Computed values for crystals of space group R3m: volume per atom and density

The table lists the volume per atom and density of 7 crystals of space group R3m. The values were calculated with PBE+D3(BJ) in the unnamed plane-wave code. Unlike the other values, the mean atomic mass follows directly from the formula.

```
crystal,mean atomic mass (u),volume per atom (Å³),density (g/cm³)
TaS2,81.69,18.4,7.36
BN,12.41,9.0,2.30
InSe,96.90,29.3,5.49
BaTiO3,46.64,13.0,5.97
SnTe,123.16,31.4,6.51
SO,24.03,14.3,2.80
CoO,37.47,12.0,5.19
```

TaS2 has the highest density in the table (7.36 g/cm³). The lowest belongs to BN (2.30 g/cm³). The table shows a tendency. The higher the mean atomic mass, the higher the density, in most cases.

Compare InSe and TaS2. The mean atomic mass is 96.90 u for InSe and 81.69 u for TaS2. The density is 5.49 g/cm³ for InSe and 7.36 g/cm³ for TaS2. So InSe has the higher mean atomic mass but the lower density. The lower density of InSe compared with TaS2 comes from the space its atoms occupy. The volume per atom is 29.3 Å³ for InSe and 18.4 Å³ for TaS2. This outweighs the heavier atoms of InSe.